# Results for films that contain titanium: band gap, electron affinity and ionisation energy

Calculations were carried out with SIESTA at the WC level for 6 films that contain titanium. The band gap, electron affinity and ionisation energy obtained are listed below. The geometries used were obtained from a preceding relaxation with PBEsol.

\begin{tabular}{lrrrrr}
\hline
crystal & crystal structure & film & band gap (eV) & electron affinity (eV) & ionisation energy (eV) \\
\hline
TiPdSi(110) & half-Heusler & 10.3 Å & 0.165 & 3.74 & 3.908 \\
TiCrO4(100) & Pmn2\_1 & 4.4 Å & 0.445 & 4.62 & 5.060 \\
ZrTiO4(010) & P2\_1/m & 7.2 Å & 3.216 & 3.72 & 6.937 \\
TiGeO4(010) & Cmmm & 9.6 Å & 0.690 & 6.71 & 7.403 \\
TiO2(001) & Pnma & 4.5 Å & 2.192 & 4.01 & 6.207 \\
TiCu4S4(001) & I-42m & 10.5 Å & 0.906 & 4.87 & 5.778 \\
\hline
\end{tabular}

A higher ionisation energy is, in most cases, accompanied by a larger band gap. Not every pair fits. For TiGeO4(010) the ionisation energy is 7.403 eV and the band gap is 0.690 eV. For TiO2(001) they are 6.207 eV and 2.192 eV. The band gap of TiGeO4(010) is smaller, although its ionisation energy is higher. The band gap ranges from 0.165 eV for TiPdSi(110) to 3.216 eV for ZrTiO4(010).